Table of density and mean nearest-neighbour distance for crystals of space group P4/mmm

The table lists the density and mean nearest-neighbour distance of 16 crystals of space group P4/mmm, all calculated with SevenNet-0 in SevenNet.

```
crystal      density (g/cm³)  mean nearest-neighbour distance (Å)
FePd6Pt                 12.3                                 2.73
TiTa2Nb2Ru5             11.5                                 2.71
MnFeBi2O6                8.5                                 2.12
Ba2TaRuO6                7.8                                 2.17
Sr2TaBiO6                7.1                                 2.24
TiIn                     7.0                                 3.00
Ba3Ti2TaO9               6.8                                 2.17
LuAlIn2O6                6.7                                 2.07
Al4Co3Ru                 6.6                                 2.49
TlH2F                    5.4                                 2.03
Sr2ZrTiO6                5.0                                 2.17
ScAl2GaAs4               5.0                                 2.67
Y2PS                     4.5                                 2.80
LaSc2AlO6                4.3                                 2.19
Al2AsP                   3.8                                 2.59
Li6BrClO2                2.5                                 2.13
```

The mean nearest-neighbour distance is largest for TiIn and smallest for TlH2F: 3.00 Å against 2.03 Å. We see no clear link between the density and the mean nearest-neighbour distance here. Compare Sr2TaBiO6 and TiIn. Their density nearly matches (7.1 g/cm³, 7.0 g/cm³), while the mean nearest-neighbour distance clearly differs (2.24 Å, 3.00 Å).